The table below lists the density and minimum direct gap of 9 crystals that contain zinc, all calculated with PW91 in Quantum ESPRESSO.

| crystal | structure | density (g/cm³) | minimum direct gap (eV) |
|---|---|---|---|
| LiZnSb | P6_3mc | 5.214 | 0.426 |
| Zn2TeS | P3m1 | 4.893 | 0.200 |
| ZnO | rock salt | 6.685 | 2.050 |
| ZnO | wurtzite | 5.507 | 0.771 |
| ZnSe | zinc blende | 5.122 | 1.142 |
| ZnS | zinc blende | 4.010 | 1.971 |
| ZnO | P4_2/mnm | 5.266 | 0.791 |
| ZnTe | zinc blende | 5.460 | 1.051 |
| Zn3SeS2 | P3m1 | 4.441 | 1.408 |

No crystal in the table exceeds the minimum direct gap of ZnO (rock salt), which is 2.050 eV, and none falls below that of Zn2TeS, which is 0.200 eV. The density does not follow the minimum direct gap in any obvious way here. The series ZnS 1.971 eV, ZnSe 1.142 eV, ZnTe 1.051 eV shows the minimum direct gap falling steadily as one element is replaced by the next one down its group.